LDA calculations in SIESTA gave the work function and density of states near the Fermi level listed here for 13 films that contain tin. Structures come from an earlier relaxation with PBEsol.

| crystal | crystal structure | film | work function (eV) | DOS within 0.2 eV of the Fermi level (states/eV per atom) |
|---|---|---|---|---|
| Mn3Sn(0001) | P6_3/mmc | 4.2 Å | 4.6 | 1.624 |
| Fe3Sn(110) | Fm-3m | 6.3 Å | 4.6 | 1.042 |
| Mn5Al3Co10Sn2(110) | – | 10 Å, Sn at the surface | 4.6 | 0.916 |
| MnRh2Sn(110) | Heusler | 6.6 Å | 4.6 | 0.741 |
| GeSn2C(100) | Pmn2_1 | 5.8 Å | 4.5 | 0.655 |
| Mg2ZnNiSn2(11-20) | R3m | 4.4 Å | 3.9 | 0.630 |
| Ni3Sn2Bi2(110) | C2/m | 11.6 Å | 4.4 | 0.485 |
| In5Sn(10-10) | R32 | 6.6 Å | 4.0 | 0.479 |
| AuSn2(100) | Pbca | 3.5 Å | 4.5 | 0.479 |
| Sn4S5(001) | I4/m | 11.1 Å | 4.8 | 0.463 |
| CuAgSn(100) | I4/mmm | 8.2 Å | 4.5 | 0.356 |
| SrSnP(100) | P4/nmm | 4.3 Å | 3.3 | 0.340 |
| Cu3Sn(100) | Pmmn | 8.5 Å | 4.8 | 0.305 |

There is no clear link between work function and density of states near the Fermi level here. Mn3Sn(0001) tops the table in density of states near the Fermi level with 1.624 states/eV per atom, while Cu3Sn(100) is at the bottom with 0.305 states/eV per atom.